For 11 crystals that contain cadmium, I calculated the Debye temperature, bulk modulus and elastic constant C33 with PET-OMat-S, using UPET 0.3.1. The values are collected below.

| crystal | elastic Debye temperature (K) | bulk modulus (GPa) | C33 (GPa) |
|---|---|---|---|
| Zn3Cd3TeS5 (P3m1) | 230.1 | 54 | 105.5 |
| MgCd4SeS4 (R3m) | 224.6 | 51 | 84.9 |
| CdCoC2S6 (R-3) | 319.5 | 57 | 64.5 |
| ZnCd5Te4Se2 (P3m1) | 171.6 | 38 | 68.4 |
| CdPb2Te2Se (P-3m1) | 142.9 | 43 | 60.3 |
| Mg2ZnCdS4 (P3m1) | 298.6 | 57 | 96.5 |
| Al4CdPt (R-3m) | 261.4 | 85 | 118.9 |
| Ac4CdHgGe2 (R-3m) | 131.0 | 46 | 70.6 |
| MgCd5Se4S2 (P3m1) | 201.9 | 47 | 77.5 |
| Zn3Cd2TeS4 (R3m) | 244.1 | 53 | 109.4 |
| Cd2HgSe2S (I-4m2) | 176.5 | 45 | 57.0 |

The bulk modulus ranges from 38 GPa for ZnCd5Te4Se2 to 85 GPa for Al4CdPt. The Debye temperature and the bulk modulus broadly rise together. Crystals with a higher Debye temperature mostly also have a higher bulk modulus. An exception is ZnCd5Te4Se2: its Debye temperature (171.6 K) is higher than that of Ac4CdHgGe2 (131.0 K), yet its bulk modulus (38 GPa) is lower than that of Ac4CdHgGe2 (46 GPa). A mean bulk modulus of 45 GPa is found for the 5 crystals that contain selenium, compared with 59 GPa for the remainder.

Whether each of these crystals can be synthesised is not something these calculations reveal, and some of them exist only on paper.